# Crystals of space group Pm that contain silicon: lattice parameter b and mean nearest-neighbour distance

The table lists the lattice parameter b and mean nearest-neighbour distance of 21 crystals of space group Pm that contain silicon, calculated with PBEsol in VASP 6.6.1.

| crystal | b (Å) | mean nearest-neighbour distance (Å) |
|---|---|---|
| Hf3PtSi4 | 3.6879 | 2.58 |
| Zr7NiSi8 | 3.7365 | 2.55 |
| HfTa2WSi4 | 3.9621 | 2.54 |
| Si6Ge3Sn7 | 4.1580 | 2.52 |
| Ti4IrW3Si8 | 3.9655 | 2.48 |
| Ti7PdSi8 | 3.6410 | 2.46 |
| TiPt7Si5Ge3 | 3.6375 | 2.46 |
| PtRu3Si3Ge | 3.0421 | 2.43 |
| V3PtSi4 | 3.9785 | 2.43 |
| NiPt4Mo2Si5 | 3.4202 | 2.42 |
| Ti2NbNi2Si3 | 3.4946 | 2.39 |
| HfCoIr2Si4 | 3.6728 | 2.35 |
| Ni2Pd2Si3Ge | 3.4205 | 2.35 |
| HfNi2PtSi4 | 3.5182 | 2.35 |
| Ni4Pt3IrSi8 | 3.4872 | 2.33 |
| SiGe5P8 | 3.7372 | 2.31 |
| Hf3Si5Ge4C4 | 3.1384 | 2.11 |
| Ti2WSiO8 | 2.8202 | 1.86 |
| Si2GeSn3N8 | 3.1784 | 1.84 |
| TaSi3C4 | 2.7860 | 1.81 |
| HfSi5N8 | 2.9858 | 1.75 |

At the top of the range of mean nearest-neighbour distance is Hf3PtSi4 with 2.58 Å. At the bottom is HfSi5N8 with 1.75 Å. On the whole, the mean nearest-neighbour distance is larger where the lattice parameter b is larger. Compare SiGe5P8 with PtRu3Si3Ge. The lattice parameter b of SiGe5P8 is larger (3.7372 Å against 3.0421 Å), while its mean nearest-neighbour distance is smaller (2.31 Å against 2.43 Å). These results say nothing about whether every crystal listed can actually be made. Some are known only on paper.